The table lists the elastic constant C12, formation energy and elastic constant C44 of 13 crystals that contain cadmium, all calculated with PET-OMat-S in UPET 0.3.1.

| crystal | C12 (GPa) | formation energy (eV/atom) | C44 (GPa) |
|---|---|---|---|
| Al2CdS4 (spinel) | 70.3 | -0.9599 | 47.2 |
| Zn3CdSe4 (P-4m2) | 24.7 | -0.6805 | 32.1 |
| CdHgS2 (P-4m2) | 28.8 | -0.3824 | 25.4 |
| Zn5CdSeS5 (P3m1) | 45.5 | -0.7531 | 24.9 |
| MgZnCd2S4 (P3m1) | 43.7 | -0.8639 | 17.5 |
| Zn3Cd5Se7S (R3m) | 34.3 | -0.6389 | 16.4 |
| Be2CdHgTe4 (P3m1) | 27.6 | -0.2491 | 15.6 |
| Be2Cd3TeS4 (I-4m2) | 38.4 | -0.6213 | 13.7 |
| CdRhGe3 (I4mm) | 72.3 | -0.0604 | 12.7 |
| CdSnTe3 (R3m) | 34.4 | -0.1855 | 9.7 |
| NaCdSb (P4/nmm) | 15.0 | -0.3004 | 9.2 |
| Na2Cd3Te4 (P-43m) | 21.8 | -0.5829 | 6.0 |
| CdAu2Sn (F-43m) | 83.1 | 0.0018 | 1.7 |

As the elastic constant C44 grows, the formation energy tends to fall, though not in every case. Compare CdHgS2 and Zn3Cd5Se7S: the elastic constant C44 is 25.4 GPa for CdHgS2 and 16.4 GPa for Zn3Cd5Se7S, while the formation energy is -0.3824 eV/atom and -0.6389 eV/atom. Against the tendency, the formation energy of CdHgS2 is higher. Among the 6 crystals that contain sulfur, the formation energy averages -0.7033 eV/atom. Outside this group the average is -0.2939 eV/atom.

Calculations of this kind do not show whether all of these crystals can be made. Some exist only on paper.